# Computed density of states near the Fermi level and mean nearest-neighbour distance across crystals that contain silver

Listed are 9 crystals that contain silver together with their density of states near the Fermi level and mean nearest-neighbour distance. The numbers come from calculations with r2SCAN, run in VASP 6.6.1. Unlike the other columns, the mean atomic mass comes from the formula alone and needs no calculation.

```
crystal                DOS within 0.2 eV of the Fermi level (states/eV per atom)  mean atomic mass (u)  mean nearest-neighbour distance (Å)
Al3Ni2Ag (P2/m)                                                            0.297                    51                               2.4715
In3AgSe2N2 (P-4m2)                                                         0.139                    80                               2.3515
Ag2Sn (antifluorite)                                                       0.381                   111                               2.8040
TlAg2Se2 (I4/mmm)                                                          0.693                   116                               2.8562
Ag2O3 (Pn-3m)                                                              0.739                    53                               2.1745
NiCuAgSn (F-43m)                                                           0.374                    87                               2.6958
AlAg (P4/mmm)                                                              0.362                    67                               2.8114
ScAgSn (half-Heusler)                                                      0.121                    91                               2.8084
AgBi3 (Cmmm)                                                               0.523                   184                               3.3118
```

The mean nearest-neighbour distance spans a range from 2.1745 Å for Ag2O3 up to 3.3118 Å for AgBi3, which mark the smallest and largest values in the set. Crystals with a higher mean atomic mass tend to have a larger mean nearest-neighbour distance as well, though the trend has exceptions. The trend does not hold for Ag2Sn compared with AlAg. Although Ag2Sn has the higher mean atomic mass, 111 u against 67 u, its mean nearest-neighbour distance of 2.8040 Å is smaller than the 2.8114 Å of AlAg.